Computed band gaps across crystals of three elements

The table lists the band gaps of 9 crystals of three elements, calculated with PW91 in GPAW. Structures come from an earlier relaxation with r2SCAN. The mean atomic mass column follows directly from each formula and was not calculated.

```json
[
  {"crystal": "AlPO4", "structure": "P3_121", "band gap (eV)": 5.91, "mean atomic mass (u)": 20.3},
  {"crystal": "SiGeO4", "structure": "C222_1", "band gap (eV)": 4.50, "mean atomic mass (u)": 27.5},
  {"crystal": "Al2Cl3F3", "structure": "Fmmm", "band gap (eV)": 2.31, "mean atomic mass (u)": 27.2},
  {"crystal": "Zn2SeS", "structure": "P3m1", "band gap (eV)": 1.42, "mean atomic mass (u)": 60.4},
  {"crystal": "K3MoI6", "structure": "Fm-3m", "band gap (eV)": 1.39, "mean atomic mass (u)": 97.5},
  {"crystal": "SiGeSn2", "structure": "P2/m", "band gap (eV)": 0.00, "mean atomic mass (u)": 84.5},
  {"crystal": "InAgSe2", "structure": "I-42d", "band gap (eV)": 0.00, "mean atomic mass (u)": 95.2},
  {"crystal": "Si3GeSn4", "structure": "Pmm2", "band gap (eV)": 0.00, "mean atomic mass (u)": 79.0},
  {"crystal": "Ta2Al5Cu", "structure": "P4/mmm", "band gap (eV)": 0.00, "mean atomic mass (u)": 70.0}
]
```

Where the mean atomic mass is higher, the band gap is mostly smaller. Compare K3MoI6 with Si3GeSn4: the mean atomic mass is 97.5 u against 79.0 u, so higher for K3MoI6, while the band gap of K3MoI6 is larger, 1.39 eV against 0.00 eV.